## Crystals of space group P4/mmm: mean nearest-neighbour distance and density

This page collects calculated mean nearest-neighbour distance and density for 19 crystals of space group P4/mmm. The calculations used r2SCAN in VASP 6.6.1. The mean atomic mass is not a calculated result. It follows from the formula.

<table>
<tr><th>crystal</th><th>mean nearest-neighbour distance (Å)</th><th>mean atomic mass (u)</th><th>density (g/cm³)</th></tr>
<tr><td>YSc2GaN4</td><td>2.13</td><td>38.1</td><td>5.272</td></tr>
<tr><td>Ge4TeSe2S</td><td>2.74</td><td>76.0</td><td>5.547</td></tr>
<tr><td>FePt</td><td>2.68</td><td>125.5</td><td>14.990</td></tr>
<tr><td>MgHgTe2</td><td>3.01</td><td>120.0</td><td>7.244</td></tr>
<tr><td>Y6SnPb</td><td>3.41</td><td>107.4</td><td>6.222</td></tr>
<tr><td>MgCdO2</td><td>2.27</td><td>42.2</td><td>6.020</td></tr>
<tr><td>Pt2TeSe</td><td>2.70</td><td>149.2</td><td>12.487</td></tr>
<tr><td>ZnCdPt2</td><td>2.70</td><td>142.0</td><td>15.085</td></tr>
<tr><td>AlSb</td><td>2.72</td><td>74.4</td><td>4.840</td></tr>
<tr><td>Sc2MnAlC</td><td>2.24</td><td>36.8</td><td>3.993</td></tr>
<tr><td>Hg3PtTeSe3</td><td>2.82</td><td>145.2</td><td>10.404</td></tr>
<tr><td>Co2NiRuSi8</td><td>2.32</td><td>41.9</td><td>5.268</td></tr>
<tr><td>BaAl2PbO6</td><td>2.05</td><td>49.4</td><td>7.360</td></tr>
<tr><td>Al7Cu2Ru5</td><td>2.56</td><td>58.7</td><td>7.392</td></tr>
<tr><td>La2CuAg</td><td>3.19</td><td>112.3</td><td>7.210</td></tr>
<tr><td>NiCu5</td><td>2.50</td><td>62.7</td><td>9.239</td></tr>
<tr><td>Li6BiSb</td><td>2.85</td><td>46.5</td><td>4.308</td></tr>
<tr><td>Cs2InTlCl6</td><td>2.87</td><td>79.8</td><td>3.962</td></tr>
<tr><td>Ni2CN</td><td>2.01</td><td>35.9</td><td>7.212</td></tr>
</table>

The mean nearest-neighbour distance tends to follow the mean atomic mass. Higher values of one mostly come with higher values of the other. The tendency does not hold for FePt compared with Li6BiSb. FePt has the higher mean atomic mass, 125.5 u against 46.5 u. Its mean nearest-neighbour distance of 2.68 Å is still smaller than the 2.85 Å of Li6BiSb. Of all entries, Y6SnPb has the largest mean nearest-neighbour distance, 3.41 Å. Ni2CN has the smallest one, 2.01 Å.